### Crystals that contain manganese: Debye temperature, Young's modulus, volume per atom and Poisson's ratio

Calculated Debye temperature, Young's modulus, volume per atom and Poisson's ratio are given for 9 crystals that contain manganese. The calculations used PET-OMat-S and were run in UPET 0.3.1. It is not shown here that all of these crystals are obtainable. Several may exist only on paper.

```
crystal,structure,elastic Debye temperature (K),Young's modulus (GPa),volume per atom (Å³),Poisson's ratio
Mn2Fe3Co,P3m1,543.36,283.3,10.3,0.217
MnFe2Ni5Pd4,P4mm,407.32,197.2,12.8,0.234
Mn2Al,I4/mmm,650.08,322.1,11.5,0.237
Mn4Al5Co,P4/mmm,582.73,226.3,12.9,0.242
Mn3Co3AsP2,P-6,480.43,208.5,11.8,0.285
Mn3Fe3Ge2,Pmmm,470.74,229.0,11.6,0.305
ZrMn2SnO6,R3,512.82,184.9,12.4,0.306
MnCoPdPt5,Pmm2,282.34,191.2,14.8,0.319
MnZnS2,P-3m1,241.49,42.8,17.2,0.408
```

The Poisson's ratio ranges from 0.217 for Mn2Fe3Co to 0.408 for MnZnS2. A higher Poisson's ratio mostly goes with a lower Young's modulus in this set. Mn3Fe3Ge2 and MnFe2Ni5Pd4 do not follow this tendency. Mn3Fe3Ge2 has the higher Poisson's ratio (0.305 against 0.234), but its Young's modulus (229.0 GPa) is higher than that of MnFe2Ni5Pd4 (197.2 GPa).